**Films with (11-20) faces: surface energy and band gap**

Listed are 8 films with (11-20) faces and their surface energy and band gap. The calculations used PBEsol and were carried out in VASP.

\begin{tabular}{lrrrr}
\hline
crystal & crystal structure & film & surface energy (J/m²) & band gap (eV) \\
\hline
MgZn3Se2S2(11-20) & P3m1 & 7.8 Å & 0.37 & 2.41 \\
MgCdSe2(11-20) & R3m & 6.4 Å & 0.45 & 1.99 \\
SrAl2Si2(11-20) & P-3m1 & 8.4 Å & 0.88 & 0.38 \\
NbCu(11-20) & NiAs type & 4.0 Å & 1.54 & 0.00 \\
Ti(11-20) & hcp & 4.3 Å & 2.06 & 0.00 \\
HfVN2(11-20) & P-6m2 & 4.4 Å & 2.42 & 0.00 \\
Si3Ge5C2(11-20) & R3m & 5.4 Å & 0.73 & 0.00 \\
InAg(11-20) & WC type & 7.9 Å & 0.55 & 0.00 \\
\hline
\end{tabular}

At one end of the surface energy column stands HfVN2(11-20) with 2.42 J/m². At the other end stands MgZn3Se2S2(11-20) with 0.37 J/m². As a rule here, the band gap is smaller in crystals whose surface energy is higher. Compare SrAl2Si2(11-20) with InAg(11-20). With 0.88 J/m² against 0.55 J/m², SrAl2Si2(11-20) has the higher surface energy. Its band gap, however, is larger, at 0.38 eV against 0.00 eV.